# Calculated ionisation energy and band gap for films with (110) faces that contain fluorine

The table below lists the ionisation energy and band gap of 12 films with (110) faces that contain fluorine, all calculated with HSE06@PBE in GPAW. The crystal structures were relaxed beforehand with PBE, not with the method used for these values.

\begin{tabular}{lrrrr}
\hline
crystal & crystal structure & film & ionisation energy (eV) & band gap (eV) \\
\hline
Cs2PtBr4F2(110) & – & 8 Å, F at the surface & 6.8 & 2.935 \\
Na4H3F(110) & P4/mmm & 7.2 Å & 5.1 & 4.341 \\
LiAgF2(110) & I-42d & 3.7 Å & 7.7 & 4.536 \\
CaHF(110) & half-Heusler & 7.7 Å & 5.8 & 4.989 \\
LaOF(110) & half-Heusler & 10.2 Å & 5.9 & 5.132 \\
CdF2(110) & fluorite & 3.9 Å & 9.6 & 5.218 \\
CsKF2(110) & P4/mmm & 11.7 Å & 6.9 & 6.277 \\
SrF2(110) & fluorite & 10.4 Å & 8.3 & 7.423 \\
KNaGeF6(110) & F-43m & 11.7 Å & 10.2 & 7.581 \\
CsRbGeF6(110) & F-43m & 12.7 Å & 10.0 & 8.096 \\
SrCa2F6(110) & Immm & 6.5 Å & 9.6 & 8.407 \\
K2SiF6(110) & Fm-3m & 8.8 Å & 10.1 & 8.758 \\
\hline
\end{tabular}

On the whole, band gap and ionisation energy rise together here. Where the band gap is larger, the ionisation energy is usually higher as well. Compare CaHF(110) with Cs2PtBr4F2(110). Although CaHF(110) has the larger band gap, 4.989 eV against 2.935 eV, its ionisation energy of 5.8 eV is lower than that of Cs2PtBr4F2(110), 6.8 eV. Another exception: LaOF(110) has a larger band gap than LiAgF2(110) (5.132 eV against 4.536 eV), but its ionisation energy is lower, 5.9 eV compared with 7.7 eV. Of all the entries, Na4H3F(110) has the lowest ionisation energy (5.1 eV), while KNaGeF6(110) has the highest (10.2 eV).